# Crystals of space group I-42m that contain selenium, with calculated density, elastic constant C13 and longitudinal speed of sound

This entry recorded the density, elastic constant C13 and longitudinal speed of sound of 13 crystals of space group I-42m that contain selenium. All values were calculated at the PBEsol level with GPAW 26.7.0.

| crystal | density (g/cm³) | C13 (GPa) | longitudinal speed of sound (km/s) |
|---|---|---|---|
| Al4SeCN2 | 3.56 | 112 | 8.5 |
| Mg2AlCuSe4 | 3.99 | 50 | 4.6 |
| LiMg2AlSe4 | 3.35 | 39 | 4.4 |
| Mg2AlAgSe4 | 4.13 | 47 | 4.3 |
| NaMg2AlSe4 | 3.29 | 37 | 4.0 |
| Mg2InAgSe4 | 4.57 | 45 | 3.9 |
| InCd2AgSe4 | 5.74 | 48 | 3.6 |
| MgCd2HgSe4 | 5.72 | 45 | 3.5 |
| InCd2AuSe4 | 6.42 | 51 | 3.4 |
| K2GaInSe4 | 4.52 | 9 | 3.1 |
| Rb2GaInSe4 | 4.88 | 9 | 2.9 |
| Cs2GaInSe4 | 5.09 | 8 | 2.7 |
| GaInTl2Se4 | 7.22 | 19 | 2.7 |

The highest density was calculated for GaInTl2Se4, at 7.22 g/cm³, and the lowest density for NaMg2AlSe4, at 3.29 g/cm³. Crystals with a higher density tended to have a lower longitudinal speed of sound. An exception was Mg2AlCuSe4: its density of 3.99 g/cm³ was higher than the 3.29 g/cm³ of NaMg2AlSe4, yet its longitudinal speed of sound, 4.6 km/s, was higher than that of NaMg2AlSe4, 4.0 km/s. Down the group, the density rose at every step: K2GaInSe4 4.52 g/cm³, Rb2GaInSe4 4.88 g/cm³, Cs2GaInSe4 5.09 g/cm³.